Calculated Debye temperature, formation energy and elastic constant C11 of crystals that contain strontium

For 6 crystals that contain strontium, the table gives the Debye temperature, formation energy and elastic constant C11 as calculated with LDA in Quantum ESPRESSO 7.5.

| crystal | structure | elastic Debye temperature (K) | formation energy (eV/atom) | C11 (GPa) |
|---|---|---|---|---|
| SrIn2H2 | P-3m1 | 294 | -0.415 | 113.0 |
| LiSrH3 | cubic perovskite | 622 | -0.688 | 126.2 |
| SrSe | rock salt | 276 | -2.125 | 119.8 |
| SrS | rock salt | 346 | -2.331 | 137.8 |
| SrO | rock salt | 454 | -3.108 | 210.4 |
| BaSrTi2O6 | Fm-3m | 671 | -3.541 | 362.2 |

The elastic constant C11 is highest for BaSrTi2O6 (362.2 GPa) and lowest for SrIn2H2 (113.0 GPa). As a tendency, a lower formation energy is found together with a higher elastic constant C11.

Against this tendency, LiSrH3 has a higher elastic constant C11 than SrSe (126.2 GPa and 119.8 GPa) and still a higher formation energy (-0.688 eV/atom and -2.125 eV/atom). The elastic constant C11 drops at each step along SrO 210.4 GPa, SrS 137.8 GPa, SrSe 119.8 GPa, in which one element moves down its group.